## Films with (010) faces and their surface energy, maximum atomic spin moment, work function and mean nearest-neighbour distance

We look at the surface energy, maximum atomic spin moment, work function and mean nearest-neighbour distance of 6 films with (010) faces. The numbers are calculated, not measured. The method is PBEsol, and the program is Quantum ESPRESSO.

```
crystal          crystal structure    film  surface energy (J/m²)  max. spin moment of an atom (μB)  work function (eV)  mean nearest-neighbour distance (Å)
NbVO4(010)                    Pmma   7.8 Å                   0.63                               1.2                4.04                                 1.84
Zr2Ti2CrN5(010)               Immm   6.5 Å                   1.44                               2.5                3.09                                 2.11
Nb2CrCN2(010)                 Imm2   8.6 Å                   1.36                               1.6                3.54                                 2.05
CrF2(010)                   P2_1/c  11.6 Å                   0.89                               3.1                4.29                                 1.96
FeCo(010)                     Cmmm  11.9 Å                   2.64                               2.8                5.06                                 2.39
Fe2Co2NiPt(010)               Amm2   5.5 Å                   2.71                               3.0                4.88                                 2.47
```

The mean nearest-neighbour distance is largest for Fe2Co2NiPt(010) (2.47 Å). It is smallest for NbVO4(010) (1.84 Å). Rank the crystals by surface energy. The ranking by mean nearest-neighbour distance comes out exactly the same.